Distance to the site's neighbours, maximum gap near the Fermi level and change in volume per atom of point defects in crystals that contain sulfur

Here we have 16 point defects in crystals that contain sulfur, and the table gives their distance to the site's neighbours, maximum gap near the Fermi level and change in volume per atom as we calculate them with PBE+D3(BJ) in VASP 6.6.1.

```
crystal     crystal structure                                                              defect  mean distance to neighbours (Å)  max. gap near the Fermi level (eV)  change in volume (%)
Sb2SeSI2               Pmn2_1                                          Pb-doped, cell of 24 atoms                            3.044                               1.394                  0.34
WMoSeS3                    Cm                                                            16.7% Sb                            2.832                               0.209                  4.62
Sn3Se4S2                 P3m1                                          Bi-doped, cell of 36 atoms                            2.786                               0.316                  0.84
ZrSn2Se5S                P3m1                                          In-doped, cell of 36 atoms                            2.744                               0.341                 -0.23
HfS2                CdI2 type  Br-doped, −3% biaxial strain in the (0001) plane, cell of 27 atoms                            2.742                               0.688                  1.19
WMo3Se4S4                 R3m                                          Sb-doped, cell of 24 atoms                            2.738                               0.502                 -0.09
W2Mo2SeS7                P3m1                                          Te-doped, cell of 48 atoms                            2.701                               0.573                  1.54
ZrHf2Se4S2                 Cm                                          Cl-doped, cell of 27 atoms                            2.687                               0.507                 -0.60
Pt3SnSe2S6               P3m1                                           I-doped, cell of 36 atoms                            2.684                               0.202                  1.70
MoSeS                   P-3m1                                          As-doped, cell of 24 atoms                            2.553                               0.442                 -0.94
ZrSnS4                  P-3m1                                                              25% Nb                            2.522                               0.245                 -1.98
TiSnS4                   P3m1                                          Ta-doped, cell of 24 atoms                            2.472                               0.385                  0.13
WMo3Se2S6                P3m1                                                             16.7% P                            2.417                               0.241                 -1.11
Ga4In4Se7S               P3m1                                                              25% Zn                            2.412                               0.283                 -2.68
HgS                    P3_221                                          Zn-doped, cell of 24 atoms                            2.322                               1.101                 -2.67
Se2S7                      P1                                                              25% As                            2.285                               0.734                  0.41
```

The maximum gap near the Fermi level runs from 0.202 eV for I-doped Pt3SnSe2S6 up to 1.394 eV for Pb-doped Sb2SeSI2. In this table, maximum gap near the Fermi level and change in volume per atom don't track each other in any clear way. Averaging the maximum gap near the Fermi level over the 5 crystals that contain tin gives 0.298 eV. Over the remaining crystals it gives 0.607 eV.